The following values are calculated, not measured: estimated Vickers hardness and longitudinal speed of sound for 11 crystals that contain antimony, obtained with MACE-MPA-0 in MACE 0.3.16.

| crystal | structure | estimated Vickers hardness (GPa) | longitudinal speed of sound (km/s) |
|---|---|---|---|
| Al2In2SbAs2P | P1 | 4.00 | 4.6 |
| AlGa3SbAs3 | P3m1 | 4.19 | 4.4 |
| Ga2In2Sb3As | Pm | 3.24 | 3.7 |
| AlGa3InSb5 | Imm2 | 3.59 | 3.9 |
| Al3In2Sb2As3 | R3m | 3.39 | 4.3 |
| Al3SbAsP | Pmm2 | 5.20 | 5.8 |
| Al4SbP3 | Amm2 | 5.73 | 6.7 |
| AlSb | Pa-3 | 3.44 | 4.2 |
| Al2Ga2SbAs3 | Pm | 4.58 | 4.8 |
| GaIn3Sb4 | Cm | 2.98 | 3.5 |
| Ga3In2Sb5 | Imm2 | 3.35 | 3.7 |

GaIn3Sb4 shows the lowest estimated Vickers hardness (2.98 GPa), and Al4SbP3 the highest (5.73 GPa). As a rule, though not without exceptions, a higher longitudinal speed of sound goes together with a higher estimated Vickers hardness in this table.

This does not hold for Al3In2Sb2As3 and AlGa3InSb5. Although the longitudinal speed of sound of Al3In2Sb2As3 is higher (4.3 km/s compared with 3.9 km/s), its estimated Vickers hardness is lower (3.39 GPa compared with 3.59 GPa). For the 3 crystals that contain phosphorus, the estimated Vickers hardness averages 4.98 GPa. The remaining crystals average 3.60 GPa.